## Calculated volume per atom and maximum atomic spin moment of crystals that contain caesium

The following values of volume per atom and maximum atomic spin moment were computed for 11 crystals that contain caesium. All calculations were performed with PBE+U in VASP 6.6.1.

\begin{tabular}{lrrr}
\hline
crystal & structure & volume per atom (Å³) & max. spin moment of an atom (μB) \\
\hline
Cs4Fe3NiF12 & Im-3m & 16.04 & 3.8 \\
CsEuCl3 & Pnma & 36.41 & 6.7 \\
CsNiPtF6 & Imma & 17.24 & 1.8 \\
CsFeGeO4 & P6\_3 & 18.91 & 4.2 \\
CsRb2FeF5 & P4/mbm & 21.71 & 3.8 \\
CsNa2Fe2F7 & I4/mmm & 15.28 & 3.8 \\
CsMnAgO3 & Cmcm & 16.24 & 3.1 \\
CsLi7Fe2O6 & C2/m & 13.44 & 3.6 \\
CsCrCdF6 & Imma & 18.10 & 2.9 \\
CsBaCoO3 & Cmce & 19.41 & 2.9 \\
Cs2V2CrO8 & Pba2 & 19.58 & 2.1 \\
\hline
\end{tabular}

The largest maximum atomic spin moment in the table is found for CsEuCl3, at 6.7 μB, and the smallest maximum atomic spin moment for CsNiPtF6, at 1.8 μB. For the crystals listed here, the maximum atomic spin moment cannot be predicted from the volume per atom in any clear way.